# Calculated degree of spin polarisation near the Fermi level and maximum atomic spin moment of crystals of space group P3m1 that contain silver

The table lists degree of spin polarisation near the Fermi level and maximum atomic spin moment for 6 crystals of space group P3m1 that contain silver. All values were calculated with r2SCAN in VASP 6.6.1. A separate PBE relaxation preceded these calculations.

| crystal | degree of spin polarisation (%) | max. spin moment of an atom (μB) |
|---|---|---|
| Co2AgIr | 43 | 2.04 |
| AlNi2Ag | 42 | 0.88 |
| CuAgPtIr | 18 | 0.65 |
| CoCu5Ag2 | 27 | 2.01 |
| Co2AgRh | 51 | 2.05 |
| AlCoAg | 1 | 1.60 |

A tendency is seen: as the maximum atomic spin moment rises, the degree of spin polarisation near the Fermi level mostly rises with it. The trend is not followed by CoCu5Ag2 and AlNi2Ag. The maximum atomic spin moment of CoCu5Ag2 is larger (2.01 μB, against 0.88 μB for AlNi2Ag), while the degree of spin polarisation near the Fermi level of CoCu5Ag2, at 27 %, is lower than the 42 % of AlNi2Ag. Co2AgRh has the largest maximum atomic spin moment in the table, at 2.05 μB. CuAgPtIr has the smallest, at 0.65 μB. For CoCu5Ag2 and Co2AgRh, the maximum atomic spin moment is nearly identical (2.01 μB, 2.05 μB), while the degree of spin polarisation near the Fermi level is clearly different (27 %, 51 %).